### Calculated minimum direct gap and elastic constant C44 for crystals that contain oxygen

I used VASP 6.6.1 with PBE+U to calculate the minimum direct gap and elastic constant C44 of the 8 crystals that contain oxygen in this table.

| crystal | minimum direct gap (eV) | C44 (GPa) |
|---|---|---|
| Ce3ZrO8 (P4/mmm) | 2.232 | 43 |
| HfSnO3 (cubic perovskite) | 1.796 | 65 |
| GeCO4 (F-43m) | 2.757 | 17 |
| BaTiSO2 (P4/mmm) | 1.178 | 52 |
| Cu2O (Pn-3m) | 0.793 | 9 |
| TiSnO3 (cubic perovskite) | 1.541 | 87 |
| ZrSnO3 (cubic perovskite) | 1.781 | 58 |
| CsLiCrO4 (F-43m) | 3.061 | 18 |

Of all entries, TiSnO3 comes out with the highest elastic constant C44 (87 GPa). The lowest elastic constant C44 is that of Cu2O, at 9 GPa. There is no clear tendency linking minimum direct gap and elastic constant C44 among these entries.

Replacing one element by the next in its group gives TiSnO3 87 GPa, ZrSnO3 58 GPa, HfSnO3 65 GPa, so the elastic constant C44 does not move steadily either way. Averaged over the 3 crystals that contain tin, the elastic constant C44 is 70 GPa. For the rest it is 28 GPa.